For 11 point defects in crystals that contain tellurium, defect formation energy, maximum gap near the Fermi level and maximum shift of a host atom were calculated with PBEsol, using VASP 6.6.1. The table gives the results.

<table>
<tr><th>crystal</th><th>crystal structure</th><th>defect</th><th>defect formation energy (eV)</th><th>max. gap near the Fermi level (eV)</th><th>max. shift of a host atom (Å)</th></tr>
<tr><td>Cd2TeS</td><td>P-4m2</td><td>S interstitial, cell of 33 atoms</td><td>0.7</td><td>0.679</td><td>1.09</td></tr>
<tr><td>SnPb4Te5</td><td>C2/m</td><td>Sn-on-Pb antisite (site 1 of 2), cell of 30 atoms</td><td>0.2</td><td>0.381</td><td>0.06</td></tr>
<tr><td>HgCdTe2</td><td>R3m</td><td>Hg-on-Te antisite (next to 1 Cd and 3 Hg), cell of 28 atoms</td><td>1.9</td><td>0.552</td><td>0.26</td></tr>
<tr><td>MgHgTe2</td><td>R3m</td><td>Hg interstitial, cell of 29 atoms</td><td>0.9</td><td>0.331</td><td>0.27</td></tr>
<tr><td>ZnCdTe2</td><td>P-4m2</td><td>Te vacancy, cell of 31 atoms</td><td>2.4</td><td>1.318</td><td>0.85</td></tr>
<tr><td>SnPb4Te3Se2</td><td>R3m</td><td>He interstitial, cell of 31 atoms</td><td>0.8</td><td>0.249</td><td>0.09</td></tr>
<tr><td>Cd3HgTe4</td><td>Pm</td><td>Cd-on-Hg antisite, cell of 32 atoms</td><td>-0.5</td><td>0.347</td><td>0.01</td></tr>
<tr><td>Be4TeSe3</td><td>P-43m</td><td>Se interstitial, cell of 33 atoms</td><td>2.6</td><td>1.782</td><td>1.12</td></tr>
<tr><td>Cd3Te2Se</td><td>P3m1</td><td>Te-on-Se antisite (site 2 of 2), cell of 36 atoms</td><td>0.3</td><td>0.363</td><td>0.16</td></tr>
<tr><td>Cd5Te3Se2</td><td>Cm</td><td>Cd-on-Te antisite (site 3 of 3), cell of 30 atoms</td><td>2.8</td><td>0.373</td><td>0.98</td></tr>
<tr><td>Mg2Zn4Te3S3</td><td>P3m1</td><td>Mg vacancy (site 2 of 2), cell of 35 atoms</td><td>4.2</td><td>0.569</td><td>0.27</td></tr>
</table>

Sorting by maximum shift of a host atom brings out a trend. A larger maximum shift of a host atom generally means a larger maximum gap near the Fermi level. Against the trend, the Hg interstitial in MgHgTe2 has a larger maximum shift of a host atom than the Sn-on-Pb antisite in SnPb4Te5, 0.27 Å against 0.06 Å, and a maximum gap near the Fermi level that is smaller, 0.331 eV against 0.381 eV. 1.782 eV for the Se interstitial in Be4TeSe3 is the largest maximum gap near the Fermi level listed. The smallest is 0.249 eV, for the He interstitial in SnPb4Te3Se2.

Neutral defects only. Exchanged atoms come from or go to the pure elements.